# Work function and mean nearest-neighbour distance across films with (110) faces

Using GPAW 26.7.0 with PBE, we calculated the work function and mean nearest-neighbour distance of 8 films with (110) faces. The table summarises these values.

| crystal | crystal structure | film | work function (eV) | mean nearest-neighbour distance (Å) |
|---|---|---|---|---|
| Fe3Si(110) | Fm-3m | 7.9 Å | 4.7 | 2.42 |
| FeNi(110) | – | 9 Å, Fe at the surface | 4.6 | 2.49 |
| Mo(110) | bcc | 8.9 Å | 4.6 | 2.66 |
| V2BC(110) | P4/mmm | 4.2 Å | 4.5 | 2.07 |
| W2Si3Ge(110) | P4mm | 9.2 Å | 4.4 | 2.54 |
| In(110) | bcc | 13.4 Å | 3.8 | 3.29 |
| LuPtBi(110) | half-Heusler | 4.7 Å | 3.6 | 2.72 |
| Li2ZrAg3(110) | – | 13 Å, Zr at the surface | 3.4 | 2.74 |

Among these crystals, In(110) has the largest mean nearest-neighbour distance, at 3.29 Å, and V2BC(110) the smallest mean nearest-neighbour distance, at 2.07 Å. Crystals with a larger mean nearest-neighbour distance mostly have a smaller work function, although this is a tendency rather than a strict rule. Compare FeNi(110) with V2BC(110). Although the mean nearest-neighbour distance of FeNi(110) (2.49 Å) is larger than that of V2BC(110) (2.07 Å), the work function of FeNi(110) (4.6 eV) is larger than that of V2BC(110) (4.5 eV).